Table of maximum zone-centre phonon frequency without LO shift and density for crystals of four elements

The table lists the maximum zone-centre phonon frequency without LO shift and density of 7 crystals of four elements, calculated with r2SCAN+D3(BJ) in VASP.

```
crystal              max. phonon at Γ, no LO shift (cm⁻¹)  density (g/cm³)
AlBSbN (P-6m2)                                        957            3.618
GaIn3Se3S (P3m1)                                      280            5.170
AlGaIn2Sb4 (Pmm2)                                     309            5.344
SnH9C3I (P2_1/m)                                     3152            2.613
W2Mo2Se3S5 (P3m1)                                     449            7.025
Mg2Ga2Te2S3 (P-3m1)                                   449            4.196
SbAsTeSe2 (P2/m)                                      213            5.993
```

- Of all entries, SnH9C3I has the highest maximum zone-centre phonon frequency without LO shift (3152 cm⁻¹) and SbAsTeSe2 the lowest maximum zone-centre phonon frequency without LO shift (213 cm⁻¹).
- Most crystals with a higher maximum zone-centre phonon frequency without LO shift show a lower density.
- W2Mo2Se3S5 and GaIn3Se3S are one exception to this tendency: W2Mo2Se3S5 has the higher maximum zone-centre phonon frequency without LO shift (449 cm⁻¹ against 280 cm⁻¹), yet its density is higher (7.025 g/cm³ against 5.170 g/cm³).
- Averaged over the 3 crystals that contain selenium, the maximum zone-centre phonon frequency without LO shift is 314 cm⁻¹. The remaining crystals average 1217 cm⁻¹.